I've put the formation energy and mean nearest-neighbour distance of 10 crystals of three elements into the table below. The figures come from PBE calculations run in SIESTA 5.4.2. Just to be clear, the mean atomic masses are not computed results but are simply derived from the formulae.

| crystal | structure | mean atomic mass (u) | formation energy (eV/atom) | mean nearest-neighbour distance (Å) |
|---|---|---|---|---|
| GaInTe2 | I222 | 109.9 | −0.291 | 2.9278 |
| Mn2ZnPd | P4/mmm | 70.4 | −0.110 | 2.6665 |
| CsK3Cl4 | Pm-3m | 49.0 | −2.161 | 3.3019 |
| CaZn2P2 | P-3m1 | 46.6 | −0.761 | 2.5418 |
| Y2ZrO5 | C2/c | 43.6 | −3.568 | 2.1332 |
| CrMoC2 | P-3m1 | 43.0 | −0.015 | 2.1034 |
| Ti5Ni3Si8 | Pm | 40.0 | −0.556 | 2.4100 |
| CoNiSi4 | P4/mmm | 38.3 | −0.407 | 2.3313 |
| ScGa3O6 | Cm | 35.0 | −2.203 | 1.9483 |
| YAlO3 | R-3c | 32.8 | −3.326 | 1.9796 |

On the whole, crystals with a larger mean nearest-neighbour distance also have a higher mean atomic mass, though not without exceptions. Ti5Ni3Si8 has a larger mean nearest-neighbour distance than Y2ZrO5 (2.4100 Å against 2.1332 Å), but its mean atomic mass, 40.0 u, is lower than that of Y2ZrO5, 43.6 u.